Below are the formation energy, volume per atom and density of 12 crystals that contain palladium. They were calculated, not measured. The method was r2SCAN, and the program was VASP 6.6.1. The mean atomic mass is not a result of the calculations. It follows from the formula.

| crystal | formation energy (eV/atom) | mean atomic mass (u) | volume per atom (Å³) | density (g/cm³) |
|---|---|---|---|---|
| BaPdSe3 (P6_3/mmc) | -1.0579 | 96 | 26.25 | 6.08 |
| CaPd2As2 (I4/mmm) | -0.8066 | 81 | 18.96 | 7.05 |
| Sr4Pd8BiSbAs4P2 (I4mm) | -0.8043 | 95 | 20.59 | 7.64 |
| BaPd2As2 (I4/mmm) | -0.8380 | 100 | 21.39 | 7.76 |
| MgPd3 (Cu3Au type) | -0.4724 | 86 | 15.21 | 9.38 |
| InAu2PdSn4 (P2/m) | -0.1724 | 136 | 23.70 | 9.55 |
| LaNiPd4 (Cmmm) | -0.5528 | 104 | 17.63 | 9.78 |
| Pd2B (I4/mcm) | -0.0839 | 75 | 11.78 | 10.51 |
| Pd3Sn (Fm-3m) | -0.4545 | 109 | 16.14 | 11.26 |
| NiPd3Pt2Si2Ge (Pm) | -0.6162 | 100 | 14.08 | 11.75 |
| PdWSi (Cm) | -0.0563 | 106 | 14.45 | 12.19 |
| AuPd (Imm2) | -0.0888 | 152 | 16.23 | 15.52 |

In most pairs of crystals, the one with the higher density has the smaller volume per atom. AuPd and Pd2B go against this tendency. AuPd has the higher density, 15.52 g/cm³ against 10.51 g/cm³. Yet its volume per atom is larger, 16.23 Å³ against 11.78 Å³. AuPd has the larger volume per atom of the two. It is nevertheless the denser one. Its atoms are heavier on average: 152 u against 75 u for Pd2B. Density is mean atomic mass over volume per atom. The heavier atoms therefore explain the difference. No crystal in the table exceeds the volume per atom of BaPdSe3, which is 26.25 Å³. None falls below that of Pd2B, which is 11.78 Å³.